**Outward shift of the neighbours and maximum shift of a host atom of point defects in crystals that contain ruthenium**

The values in this table are calculated outward shift of the neighbours and maximum shift of a host atom for 10 point defects in crystals that contain ruthenium, obtained with PBEsol as implemented in VASP.

| crystal | crystal structure | defect | mean outward shift of neighbours (Å) | max. shift of a host atom (Å) |
|---|---|---|---|---|
| Al6Ni2IrRu3 | P4mm | Al-on-Ni antisite (site 2 of 2), cell of 24 atoms | 0.11 | 0.146 |
| IrRuW2O8 | Cmm2 | Ir-on-W antisite (site 2 of 2), cell of 24 atoms | 0.05 | 0.122 |
| Al2Ru | Fddd | Al-on-Ru antisite, cell of 24 atoms | 0.04 | 0.056 |
| TiNbRu2O8 | Cmm2 | Nb-on-Ru antisite (site 1 of 2), cell of 24 atoms | 0.02 | 0.239 |
| IrRu5 | R32 | Ir vacancy, cell of 23 atoms | -0.03 | 0.048 |
| Ga2RhRu | Heusler | Ru vacancy, cell of 31 atoms | -0.03 | 0.033 |
| RuSi | P2_13 | Si vacancy, cell of 31 atoms | -0.04 | 0.103 |
| RuB2 | Pmmn | Ru vacancy, cell of 23 atoms | -0.08 | 0.132 |
| SrRuBi2 | I4/mmm | Bi vacancy (8-fold site), cell of 31 atoms | -0.08 | 0.675 |
| RuP2 | Pnnm | Ru vacancy, cell of 23 atoms | -0.09 | 0.206 |

Of all entries, the Al-on-Ni antisite in Al6Ni2IrRu3 has the largest outward shift of the neighbours (0.11 Å) and the Ru vacancy in RuP2 the smallest (-0.09 Å). Here the outward shift of the neighbours shows no consistent relation to the maximum shift of a host atom.